**Table of formation energy and mean nearest-neighbour distance for crystals that contain indium**

Using SIESTA with PBE, I obtained the formation energy and mean nearest-neighbour distance of 9 crystals that contain indium, listed in the table below.

```json
[
  {"crystal": "Al2In3Sb3N2", "structure": "Imm2", "formation energy (eV/atom)": -0.0188, "mean nearest-neighbour distance (Å)": 2.45},
  {"crystal": "In7As2P5", "structure": "R3m", "formation energy (eV/atom)": -0.2418, "mean nearest-neighbour distance (Å)": 2.61},
  {"crystal": "Sr2InSbN4", "structure": "C2/m", "formation energy (eV/atom)": -0.3484, "mean nearest-neighbour distance (Å)": 2.37},
  {"crystal": "In4Te3S", "structure": "Cmmm", "formation energy (eV/atom)": -0.3539, "mean nearest-neighbour distance (Å)": 2.96},
  {"crystal": "Al3In2As3P2", "structure": "R3m", "formation energy (eV/atom)": -0.4022, "mean nearest-neighbour distance (Å)": 2.49},
  {"crystal": "InCuO", "structure": "Cmme", "formation energy (eV/atom)": -0.4393, "mean nearest-neighbour distance (Å)": 2.03},
  {"crystal": "AlGaInN3", "structure": "P2_1", "formation energy (eV/atom)": -0.7036, "mean nearest-neighbour distance (Å)": 1.97},
  {"crystal": "LuScIn2N4", "structure": "Cm", "formation energy (eV/atom)": -0.9190, "mean nearest-neighbour distance (Å)": 2.31},
  {"crystal": "Al3Ga2InN6", "structure": "Cm", "formation energy (eV/atom)": -0.9414, "mean nearest-neighbour distance (Å)": 1.94}
]
```

As a rule, though with some exceptions, I find a larger mean nearest-neighbour distance for crystals whose formation energy is higher. For Al2In3Sb3N2 and In4Te3S, the trend is reversed: Al2In3Sb3N2 has the higher formation energy of the two (-0.0188 eV/atom and -0.3539 eV/atom), but the mean nearest-neighbour distance of Al2In3Sb3N2 (2.45 Å) is smaller than that of In4Te3S (2.96 Å). In this set, the mean nearest-neighbour distance is largest for In4Te3S and smallest for Al3Ga2InN6.

Some of the crystals considered here exist only on paper, and these calculations do not establish whether they can be made.